**Calculated lattice parameter a, minimum optical phonon frequency and elastic constant C44 for crystals of space group P4/mmm that contain sulfur**

Below are lattice parameter a, minimum optical phonon frequency and elastic constant C44 for 9 crystals of space group P4/mmm that contain sulfur. Every value comes from PBE calculations done in the unnamed code.

| crystal | a (Å) | min. optical phonon at Γ (cm⁻¹) | C44 (GPa) |
|---|---|---|---|
| Na4Mg2CS2 | 4.665 | 81.35 | 15.4 |
| MgHgS2 | 3.836 | 71.29 | 30.4 |
| GaInS2 | 3.909 | 54.21 | 22.3 |
| CdHgS2 | 3.913 | 47.90 | 27.0 |
| Eu2TeS | 4.409 | 44.62 | 19.6 |
| Sn2SeS | 4.216 | −97.18 | 18.9 |
| BaSnSO2 | 4.274 | −114.03 | 39.4 |
| Na4Ca2CS2 | 5.187 | −147.68 | 16.0 |
| WSO6 | 3.739 | −708.42 | 84.9 |

As a rule, though with exceptions, the lattice parameter a is smaller in crystals whose elastic constant C44 is higher. Not every pair follows the tendency. The elastic constant C44 of BaSnSO2 is higher than that of GaInS2 (39.4 GPa versus 22.3 GPa), while its lattice parameter a of 4.274 Å is larger than the 3.909 Å of GaInS2. Looking down the elastic constant C44 column, the values run from 15.4 GPa for Na4Mg2CS2 to 84.9 GPa for WSO6. Imaginary frequencies are written as negative numbers in the phonon table. Any one of them shows that the structure is unstable in this form.